We ran HSE06@PBE calculations in GPAW for 7 crystals of space group R3m, and the table shows the resulting minimum direct gaps. The structures used here were relaxed beforehand with PBE+D3(BJ). The mean atomic mass column needs no calculation of its own, since the formula fixes it.

```
crystal,minimum direct gap (eV),mean atomic mass (u)
MgSiN2,3.02,20.1
NaAsNF,2.89,32.7
LuAgNF,2.13,79.0
GaBiCS,2.20,80.7
As2Te2Se,0.37,96.8
GaTe,0.89,98.7
AuBiAsBr,1.51,140.2
```

There is a general trend in the table for the mean atomic mass to be lower where the minimum direct gap is larger. One exception is AuBiAsBr. Its minimum direct gap is larger than that of As2Te2Se (1.51 eV against 0.37 eV), yet its mean atomic mass is higher (140.2 u against 96.8 u). The largest minimum direct gap in this set belongs to MgSiN2 (3.02 eV). The smallest belongs to As2Te2Se (0.37 eV).